For 13 crystals of space group I4/mmm, formation energy and maximum atomic spin moment were calculated with PBE in Quantum ESPRESSO 7.5. The table sums up what came out.

| crystal | formation energy (eV/atom) | max. spin moment of an atom (μB) |
|---|---|---|
| CsMn2Bi2 | 0.0869 | 4.048 |
| Sr4Ti2NbSnO12 | -2.7903 | 0.199 |
| CaMn2Ge2 | -0.3445 | 2.277 |
| Co4Cu3Ag | 0.2759 | 1.802 |
| Fe6Co4NiPd | -0.0246 | 2.857 |
| Ga2Fe9Ge | -0.0887 | 2.520 |
| Ga2Fe9Si | -0.1555 | 2.533 |
| MnAl4Ag | -0.0169 | 1.433 |
| LaMnPb2 | -0.1798 | 3.847 |
| Fe2Ni3Pt2 | -0.0690 | 2.868 |
| K3Fe2Cl7 | -1.3541 | 3.485 |
| Co2NiCu | 0.1090 | 1.777 |
| VO2 | -2.3685 | 0.749 |

Knowing the maximum atomic spin moment of a crystal here tells you little about its formation energy. The largest maximum atomic spin moment in the table belongs to CsMn2Bi2, at 4.048 μB, and the smallest to Sr4Ti2NbSnO12, at 0.199 μB.